The table below lists the maximum atomic spin moment and volume per atom of 10 crystals that contain manganese, all calculated with PBEsol in VASP.

<table>
<tr><th>crystal</th><th>structure</th><th>max. spin moment of an atom (μB)</th><th>volume per atom (Å³)</th></tr>
<tr><td>MnCoN</td><td>Pnma</td><td>2.23</td><td>8.742</td></tr>
<tr><td>Ca2TiMnO6</td><td>Fm-3m</td><td>2.56</td><td>10.752</td></tr>
<tr><td>MnFe5Co4</td><td>P4/mmm</td><td>2.70</td><td>10.910</td></tr>
<tr><td>Mn2FeCo5</td><td>I4/mmm</td><td>2.88</td><td>11.033</td></tr>
<tr><td>KLiMn2O4</td><td>Pmm2</td><td>3.60</td><td>12.105</td></tr>
<tr><td>MnFeCo3Pd3</td><td>P4mm</td><td>3.25</td><td>12.491</td></tr>
<tr><td>Mn2Au3Rh3</td><td>P-4m2</td><td>3.79</td><td>14.693</td></tr>
<tr><td>CaMnPb</td><td>P4/nmm</td><td>3.62</td><td>24.846</td></tr>
<tr><td>MnSb</td><td>zinc blende</td><td>3.81</td><td>27.967</td></tr>
<tr><td>Cs2MnS2</td><td>Ibam</td><td>4.16</td><td>31.691</td></tr>
</table>

No crystal here exceeds Cs2MnS2 in maximum atomic spin moment, which reaches 4.16 μB, and none falls below MnCoN, at 2.23 μB. Crystals with a larger volume per atom tend to have a larger maximum atomic spin moment as well. Compare MnFeCo3Pd3 and KLiMn2O4: the volume per atom is larger for MnFeCo3Pd3 (12.491 Å³, against 12.105 Å³), while the maximum atomic spin moment is smaller (3.25 μB, against 3.60 μB). Of the crystals in the table, 4 contain cobalt. Their mean maximum atomic spin moment is 2.77 μB, against 3.59 μB for the others.